# Computed lattice parameter c, elastic constant C12 and elastic constant C13 for a set of crystals of space group P6_222

We calculate the lattice parameter c, elastic constant C12 and elastic constant C13 of 8 crystals of space group P6_222 with r2SCAN, using the unnamed code, and collect the results in the table below.

| crystal | c (Å) | C12 (GPa) | C13 (GPa) |
|---|---|---|---|
| VSi2 | 6.320 | 57 | 79.35 |
| WSi2 | 6.608 | 83 | 149.39 |
| MoSi2 | 6.576 | 76 | 129.19 |
| NbPb2 | 7.624 | 53 | 58.47 |
| NbSi2 | 6.579 | 69 | 81.50 |
| MoPb2 | 7.576 | 62 | 77.07 |
| WGe2 | 6.772 | 83 | 134.55 |
| MoSn2 | 7.449 | 70 | 86.36 |

WSi2 has the highest elastic constant C13 in the table, 149.39 GPa, and NbPb2 has the lowest, 58.47 GPa. You can see a tendency for the elastic constant C13 to be higher where the elastic constant C12 is higher. The tendency breaks for MoPb2 and VSi2. With 62 GPa against 57 GPa, the elastic constant C12 of MoPb2 is higher, yet its elastic constant C13 (77.07 GPa) is lower than that of VSi2 (79.35 GPa).